Table of Fermi velocity and density of states near the Fermi level for crystals that contain scandium

For 6 crystals that contain scandium, revTPSS calculations in VASP yield the Fermi velocity and density of states near the Fermi level shown in the table. A prior PBEsol relaxation fixes the structures used here. The calculations do not produce the mean atomic mass. The formula determines it.

```
crystal	structure	mean Fermi velocity (×10⁵ m/s)	mean atomic mass (u)	DOS within 0.2 eV of the Fermi level (states/eV per atom)
Sc2CuAg	P4mm	1.706	65.3	1.31
ScCu2Pd	P4/mmm	3.155	69.6	0.82
ScZn2	I4/mmm	4.489	58.6	0.72
ScPd2Sn	Heusler	5.055	94.1	0.47
ScAg2	I4/mmm	5.257	86.9	0.39
ScCu2	I4/mmm	5.070	57.3	0.38
```

The density of states near the Fermi level ranges from 0.38 states/eV per atom for ScCu2 up to 1.31 states/eV per atom for Sc2CuAg. Crystals with a higher density of states near the Fermi level mostly have a lower Fermi velocity.

ScAg2 and ScCu2 go the other way. ScAg2 has the higher density of states near the Fermi level, 0.39 states/eV per atom against 0.38 states/eV per atom, and still its Fermi velocity is higher, 5.257 ×10⁵ m/s against 5.070 ×10⁵ m/s. Crystals that contain copper, 3 in all, average 0.84 states/eV per atom in density of states near the Fermi level, against 0.53 states/eV per atom for the remainder.